## Crystals of space group P2_1/m: lattice parameter b, shear modulus and mean nearest-neighbour distance

This table collects lattice parameter b, shear modulus and mean nearest-neighbour distance for 9 crystals of space group P2_1/m, each calculated with PET-MAD-S 1.6+D3(BJ) in UPET 0.3.1.

```
crystal     b (Å)  shear modulus (GPa)  mean nearest-neighbour distance (Å)
MgCdI4     4.3559                  5.5                               2.7534
Sb2SeSI2   4.1156                 10.6                               2.7400
W2TeSe3    3.3514                 28.1                               2.5570
Mo2TeSe2S  3.3200                 25.3                               2.4906
ZrS3       3.6328                 26.0                               2.3346
TiS3       3.3789                 25.4                               2.2388
HfTiN2Cl2  3.3694                 32.6                               2.1859
GeSn2N4    3.3015                 40.6                               1.9186
AlB3P2N2   2.9738                 30.7                               1.7105
```

On the whole, shear modulus runs against mean nearest-neighbour distance: where the mean nearest-neighbour distance is larger, the shear modulus tends to be lower. W2TeSe3 and TiS3 go against this: W2TeSe3 has the larger mean nearest-neighbour distance of the two (2.5570 Å against 2.2388 Å), yet its shear modulus is higher, 28.1 GPa against 25.4 GPa. Averaged over the 3 crystals that contain nitrogen, the shear modulus is 34.6 GPa. The remaining crystals average 20.1 GPa.